**Calculated maximum zone-centre phonon frequency without LO shift, bulk modulus and shear modulus for crystals that contain oxygen**

Maximum zone-centre phonon frequency without LO shift, bulk modulus and shear modulus were calculated for 15 crystals that contain oxygen with PET-OMAD-S in UPET and are collected below.

| crystal | structure | max. phonon at Γ, no LO shift (cm⁻¹) | bulk modulus (GPa) | shear modulus (GPa) |
|---|---|---|---|---|
| K2O | rutile | 269 | 25.7 | 13 |
| Y2O3 | P-3m1 | 498 | 147.4 | 48 |
| ZrO2 | fluorite | 561 | 244.9 | 113 |
| Na2LiCo3O6 | C2/m | 599 | 142.2 | 95 |
| WSnO4 | Cmmm | 652 | 187.6 | 100 |
| CuRhO2 | R-3m | 695 | 178.3 | 36 |
| NbWO4 | Cmmm | 703 | 263.1 | 115 |
| LiPdClO6 | P312 | 716 | 75.6 | 28 |
| Ba2TaInO6 | P4/mmm | 740 | 144.8 | 82 |
| SiGe2PbO8 | Cmm2 | 806 | 210.2 | 105 |
| KO | P6_3/mmc | 809 | 34.2 | 14 |
| TiO2 | Pnma | 843 | 33.7 | 25 |
| SiO2 | P4_2/mnm | 911 | 281.2 | 203 |
| CO2 | I-42d | 1068 | 145.8 | 127 |
| MgSO4 | Cmcm | 1243 | 69.8 | 52 |

Where the bulk modulus is higher, the shear modulus is mostly higher too. Exception: CuRhO2 has the higher bulk modulus (178.3 GPa vs 142.2 GPa for Na2LiCo3O6), but its shear modulus is lower (36 GPa vs 95 GPa). Similar bulk modulus, different shear modulus: Y2O3 (147.4 GPa, 48 GPa) and CO2 (145.8 GPa, 127 GPa).